This table gives the band gaps of 14 crystals that contain selenium, as obtained from TPSS calculations carried out in VASP. We did not relax the structures again. They had already been relaxed with PBEsol. No calculation is needed for the mean atomic mass, which follows from the formula.

```
crystal            mean atomic mass (u)  band gap (eV)
TaAlSe2O2 (Cmmm)                  66.31          0.000
BePbSeS (P3m1)                    81.81          0.462
ZnHgSeS (P3m1)                    94.25          0.000
FeSeS (Pmn2_1)                    55.63          0.760
ZrPbSeO2 (P4/mmm)                 81.88          1.046
MgCdSe2 (R-3m)                    73.66          0.860
BaSe (rock salt)                 108.15          1.928
LuAgSeO (I4_1md)                  94.45          0.724
AgSbSe2 (P3m1)                    96.89          0.542
VCuSeO (Pmm2)                     52.36          0.000
Zn8Se3S5 (P3m1)                   57.52          1.687
Cd2SeS (P3m1)                     83.96          0.851
CuSbSe2 (P3m1)                    85.81          0.000
AuSbSe2 (P3m1)                   119.17          0.000
```

The band gap goes up at some steps and down at others in the series CuSbSe2 0.000 eV, AgSbSe2 0.542 eV, AuSbSe2 0.000 eV, in which one element moves down its group while the rest stays the same. The band gap does not follow the mean atomic mass in any obvious way here. Averaged over the 3 crystals that contain antimony, the band gap is 0.181 eV. For the others, the mean is 0.756 eV.